**Density of states near the Fermi level and work function of films that contain tungsten**

For 9 films that contain tungsten, the table gives the density of states near the Fermi level and work function as calculated with PBEsol in VASP.

```
crystal,crystal structure,film,DOS within 0.2 eV of the Fermi level (states/eV per atom),work function (eV)
TiCuRuW(110),P4mm,4.4 Å,0.91,4.2
Cu5W(10-10),P6_322,7.7 Å,0.83,4.3
WMoSi3Ge(010),Amm2,9.1 Å,0.47,4.4
TiWO4(100),Pmn2_1,4.3 Å,0.39,4.4
W3Si4Ge2(100),Fmm2,9.2 Å,0.58,4.5
V2W5Si5Ge3(100),–,"8 Å, V at the surface",0.69,4.6
NbWMo(11-20),P3m1,11.2 Å,0.71,4.6
WMo2(001),–,"13 Å, Mo at the surface",0.77,4.7
Nb2WMo(010),Cmmm,6.8 Å,1.07,4.8
```

There is no clear link between work function and density of states near the Fermi level here. The work function averages 4.6 eV among the 4 crystals that contain molybdenum and 4.4 eV among the rest.